## Results for films that contain nitrogen: minimum direct gap, electron affinity and ionisation energy

The table lists minimum direct gap, electron affinity and ionisation energy for 11 films that contain nitrogen. All values were calculated with PW91 in GPAW. The crystal structures were relaxed beforehand with PBEsol.

| crystal | crystal structure | film | minimum direct gap (eV) | electron affinity (eV) | ionisation energy (eV) |
|---|---|---|---|---|---|
| TaNO(100) | C2/m | 18.6 Å | 2.3 | 4.668 | 6.9 |
| BN(110) | zinc blende | 3.8 Å | 0.7 | 5.762 | 6.3 |
| Si3N4(0001) | P6_3/m | 7.3 Å | 2.0 | 3.865 | 5.8 |
| Ga2PN(100) | Pmn2_1 | 3.5 Å | 2.9 | 2.750 | 5.6 |
| Ga2InN3(110) | Cmc2_1 | 9.9 Å | 1.1 | 4.451 | 5.6 |
| Ga3As2N(100) | Imm2 | 3.7 Å | 2.3 | 3.342 | 5.4 |
| MgZnNF(11-20) | P-6m2 | 3.5 Å | 2.7 | 2.762 | 5.2 |
| AlBN2(11-20) | P3m1 | 4.3 Å | 2.0 | 3.121 | 5.0 |
| In2PN(110) | – | 8 Å, N at the surface | 0.4 | 4.652 | 4.9 |
| ScGaN2(11-20) | P3m1 | 8.4 Å | 1.9 | 2.571 | 4.4 |
| ScAlGaN3(110) | I4mm | 8.6 Å | 1.6 | 2.651 | 4.2 |

The largest electron affinity is found for BN(110), with 5.762 eV. The smallest is found for ScGaN2(11-20), with 2.571 eV. Where the electron affinity is larger, the ionisation energy is mostly higher too.

The tendency does not hold for In2PN(110) and Ga2PN(100). Here In2PN(110) has the larger electron affinity, 4.652 eV against 2.750 eV, but a lower ionisation energy, 4.9 eV against 5.6 eV. The electron affinity is 4.668 eV for TaNO(100) and 4.652 eV for In2PN(110), almost equal. The ionisation energy, however, is 6.9 eV and 4.9 eV.